Using VASP at the revTPSS level, I obtained the electron affinity, ionisation energy and minimum direct gap of 12 films with (11-20) faces, as listed below. All structures were first relaxed with r2SCAN, and I used them as they were.

```
crystal           crystal structure             film  electron affinity (eV)  ionisation energy (eV)  minimum direct gap (eV)
MgScGaO4(11-20)                 R3m            4.9 Å                   2.316                     5.5                    3.236
MgSe(11-20)                wurtzite            4.2 Å                   2.988                     6.5                    3.619
LiBC(11-20)                P6_3/mmc            5.5 Å                   3.214                     4.1                    0.892
MgHgTe2(11-20)                  R3m            4.6 Å                   3.410                     5.5                    2.120
Si3Ge2Sn(11-20)                P3m1  8.1 Å, H-capped                   3.461                     4.6                    1.188
AgHF2(11-20)                   R-3m            3.7 Å                   3.626                     6.3                    2.689
Sn3Te2Se(11-20)               P-3m1            4.4 Å                   3.642                     4.7                    1.260
AlP(11-20)                 wurtzite            3.9 Å                   3.676                     6.0                    2.567
InSb(11-20)                wurtzite            6.9 Å                   4.202                     5.0                    1.162
AlInSbP(11-20)                  R3m           10.7 Å                   4.207                     5.0                    0.967
Al4SbAsP2(11-20)                R3m            8.1 Å                   4.239                     5.2                    1.284
Al5SbAs3P(11-20)                R3m            6.1 Å                   5.017                     5.2                    0.186
```

Crystals with a higher ionisation energy mostly have a larger minimum direct gap as well. One counterexample is Al5SbAs3P(11-20) compared with Si3Ge2Sn(11-20). Its ionisation energy is higher (5.2 eV versus 4.6 eV), while its minimum direct gap is smaller (0.186 eV versus 1.188 eV). I find the largest minimum direct gap for MgSe(11-20) (3.619 eV) and the smallest for Al5SbAs3P(11-20) (0.186 eV).